# Computed density, formation energy and mean nearest-neighbour distance for crystals that contain sulfur

Using UPET 0.3.1 with PET-MAD-S 1.6, the density, formation energy and mean nearest-neighbour distance were computed for 17 crystals that contain sulfur. The table below summarises the results. Unlike the other columns, the mean atomic mass was taken from the formula rather than calculated. Whether every one of these crystals could be synthesised was not addressed by the calculations. Some were known only as hypothetical structures.

| crystal | density (g/cm³) | formation energy (eV/atom) | mean atomic mass (u) | mean nearest-neighbour distance (Å) |
|---|---|---|---|---|
| MgHg4S5 (I-4) | 6.44 | -0.511 | 98.70 | 2.51 |
| Pb3Te2S (P-3m1) | 7.82 | -0.566 | 151.48 | 3.14 |
| In2HgS4 (spinel) | 5.68 | -0.671 | 79.78 | 2.58 |
| In2CuAgS4 (I-4) | 4.81 | -0.623 | 66.16 | 2.39 |
| AgBiS (Pnma) | 6.86 | -0.128 | 116.30 | 2.53 |
| MgCd2S3 (I-4m2) | 3.91 | -1.111 | 57.55 | 2.50 |
| HgPbS2 (P3m1) | 6.37 | -0.336 | 117.98 | 2.63 |
| AlGaTeS2 (Pmm2) | 3.71 | -0.900 | 57.69 | 2.35 |
| AlInCdTe2S2 (C2) | 4.60 | -0.760 | 81.93 | 2.45 |
| Ge6Te2SeS3 (C2/m) | 5.20 | -0.084 | 72.18 | 2.65 |
| KLuS2 (R-3m) | 4.71 | -2.185 | 69.55 | 2.82 |
| Sn2SeS (Pmn2_1) | 5.41 | -0.477 | 87.11 | 2.69 |
| Zn4Se3S (P3m1) | 5.01 | -0.896 | 66.31 | 2.41 |
| Zr2HfTiS8 (C2/m) | 4.06 | -1.744 | 55.44 | 2.50 |
| Mg3Cd3Te2SeS3 (P31m) | 4.17 | -1.033 | 70.04 | 2.54 |
| Cd3Pb3Se4S2 (P4mm) | 7.24 | -0.646 | 111.57 | 2.78 |
| Mg5TeS4 (R-3m) | 3.26 | -1.520 | 37.74 | 2.65 |

Of the crystals in the table, Ge6Te2SeS3 had the highest formation energy, at -0.084 eV/atom, and KLuS2 the lowest, at -2.185 eV/atom. A higher mean atomic mass was usually found in the crystals whose formation energy was higher. Compared with Pb3Te2S, Ge6Te2SeS3 had a higher formation energy, -0.084 eV/atom against -0.566 eV/atom, and yet a lower mean atomic mass, 72.18 u against 151.48 u, contrary to the tendency.